# Films with (100) faces: mean nearest-neighbour distance, band gap, surface energy and electron affinity

Here we look at 10 films with (100) faces. For each one, the table gives the mean nearest-neighbour distance, band gap, surface energy and electron affinity, calculated with r2SCAN using VASP.

```
crystal         crystal structure    film  mean nearest-neighbour distance (Å)  band gap (eV)  surface energy (J/m²)  electron affinity (eV)
Na2TeO3(100)                 Pma2   5.3 Å                                 2.08           3.13                    0.4                    0.94
BPS4(100)                     I-4  13.2 Å                                 1.94           2.42                    0.6                    3.37
Zn3Se2S(100)               Cmc2_1   5.9 Å                                 2.36           2.98                    0.4                    3.38
Al2InSb3(100)                Imm2   4.4 Å                                 2.65           1.64                    0.5                    3.61
AlInAs2(100)               Pmn2_1   4.2 Å                                 2.45           2.03                    0.6                    3.65
Ga3In2Sb5(100)               Imm2   8.9 Å                                 2.69           0.86                    0.5                    3.91
AlInP2(100)                Pmn2_1   6.0 Å                                 2.38           1.47                    0.8                    4.27
TiSiO4(100)                  C2/m   4.4 Å                                 1.79           1.93                    1.3                    4.29
Cd5Se4S(100)                 Immm   7.9 Å                                 2.63           0.47                    0.6                    4.82
HfGeO4(100)                  Cmmm  12.9 Å                                 1.90           1.75                    1.1                    6.49
```

In this table, a larger electron affinity mostly comes with a higher surface energy. We should read this as a tendency, since not every pair of crystals follows it. One exception is given by Ga3In2Sb5(100) and BPS4(100), with values of electron affinity of 3.91 eV and 3.37 eV and values of surface energy of 0.5 J/m² and 0.6 J/m². Here the crystal with the larger electron affinity, Ga3In2Sb5(100), has the lower surface energy. It is instructive to compare AlInP2(100) with TiSiO4(100). Their electron affinity is almost the same (4.27 eV and 4.29 eV), yet the surface energy is 0.8 J/m² for AlInP2(100) and 1.3 J/m² for TiSiO4(100).